This table summarizes volume per atom, density and net spin moment per atom of 10 crystals of two elements, as computed at the AM05 level with SIESTA 5.4.2.

| crystal | volume per atom (Å³) | density (g/cm³) | net moment per atom (μB) |
|---|---|---|---|
| MgMn (CsCl type) | 16.318 | 4.0 | 1.70 |
| FeNi2 (cubic Laves) | 11.132 | 8.6 | 1.35 |
| MnF2 (rutile) | 13.180 | 3.9 | 1.67 |
| Fe2Co (Fmmm) | 10.951 | 8.6 | 2.24 |
| FePd (CsCl type) | 13.460 | 10.0 | 1.70 |
| CoNi (CsCl type) | 10.582 | 9.2 | 1.14 |
| Co3Au (Cu3Au type) | 12.043 | 12.9 | 1.26 |
| NiO (R-3m) | 8.725 | 7.1 | 0.00 |
| MnS2 (Pa-3) | 13.452 | 4.9 | 0.34 |
| FeNi (CsCl type) | 11.042 | 8.6 | 1.75 |

Across the set, density spans 3.9 g/cm³ (MnF2) to 12.9 g/cm³ (Co3Au). We see no systematic dependence of density on volume per atom here.

Dividing the mean atomic mass (in u) by the volume per atom (in Å³) and multiplying by 1.6605 yields the density in g/cm³. Among the 3 crystals that contain manganese, the mean density is 4.3 g/cm³. For all others it is 9.3 g/cm³. Nearly the same volume per atom (13.460 Å³, 13.452 Å³) does not imply similar density, as FePd (10.0 g/cm³) and MnS2 (4.9 g/cm³) show.